This table collects calculated values of minimum direct gap, ionisation energy and electron affinity for 6 films that contain aluminium. The calculations used optB86b-vdW as implemented in VASP. The structures used here come from an earlier relaxation with r2SCAN.

```
crystal,crystal structure,film,minimum direct gap (eV),ionisation energy (eV),electron affinity (eV)
AlN(10-10),wurtzite,10.8 Å,2.7,5.79,3.16
GaAlN2(11-20),R3m,9.4 Å,2.1,5.81,3.79
AlGa2As3(11-20),P3m1,10.0 Å,1.2,5.18,4.38
AlGaPN(11-20),P3m1,5.2 Å,1.3,5.50,4.39
Al2BAsP2(100),I-4m2,7.3 Å,0.8,5.04,4.87
AlInP2(100),P-4m2,6.0 Å,0.8,5.45,4.95
```

For the 3 crystals that contain nitrogen, the mean minimum direct gap is 2.0 eV. It is 0.9 eV for all other crystals. As a rule, a larger electron affinity goes with a smaller minimum direct gap, though the rule need not hold for every pair. The tendency does not hold for AlGaPN(11-20) and AlGa2As3(11-20). Although the electron affinity is larger for AlGaPN(11-20), at 4.39 eV compared with 4.38 eV, its minimum direct gap of 1.3 eV is larger than the 1.2 eV of AlGa2As3(11-20).